# Selected crystals with the rock-salt structure and their calculated transverse speed of sound, elastic constant C12 and volume per atom

The following table presents the transverse speed of sound, elastic constant C12 and volume per atom of 7 crystals with the rock-salt structure, as calculated with WC using SIESTA.

| crystal | transverse speed of sound (km/s) | C12 (GPa) | volume per atom (Å³) |
|---|---|---|---|
| CsH | 1.515 | 2.40 | 30.71 |
| RbH | 1.696 | 3.24 | 26.15 |
| KH | 2.712 | 6.35 | 22.19 |
| ZnO | 2.977 | 121.03 | 9.68 |
| NaH | 3.790 | 12.55 | 13.92 |
| YN | 4.642 | 82.89 | 14.39 |
| LiH | 7.504 | 11.36 | 8.03 |

In general, the volume per atom tends to be smaller where the transverse speed of sound is higher. A counterexample is provided by YN and ZnO. With a transverse speed of sound of 4.642 km/s, YN exceeds the 2.977 km/s of ZnO in this respect, yet its volume per atom is larger: 14.39 Å³, as opposed to 9.68 Å³ for ZnO.